Mean nearest-neighbour distance and band gap across crystals of space group P-6m2 that contain oxygen

The table below lists the mean nearest-neighbour distance and band gap of 17 crystals of space group P-6m2 that contain oxygen, all calculated with PBEsol in VASP. Whether all of these crystals can be made is not something these calculations can answer, and some of them exist only on paper.

```
crystal    mean nearest-neighbour distance (Å)  band gap (eV)
Na4SrCO                                  2.412           0.00
BaSrZr2O6                                2.255           2.76
GaTlBi2O6                                2.119           1.19
SrTi2PbO6                                2.116           1.62
Li2HfMoO4                                2.075           0.00
Ag2GePbO4                                2.071           0.19
LiNbO2                                   2.056           0.00
Ag2SiPbO4                                2.012           0.37
MgCuO2                                   2.007           0.00
In2NiSnO6                                2.001           0.00
AlGaBi2O6                                1.992           1.28
MnGa2GeO6                                1.927           0.00
Sc2ZnGeO6                                1.925           0.30
Al2CdSiO6                                1.849           0.00
RbCaCO3F                                 1.793           4.39
RbCdCO3F                                 1.789           1.66
TiGeO4                                   1.749           4.04
```

We could not find any clear connection between the band gap and the mean nearest-neighbour distance in these crystals.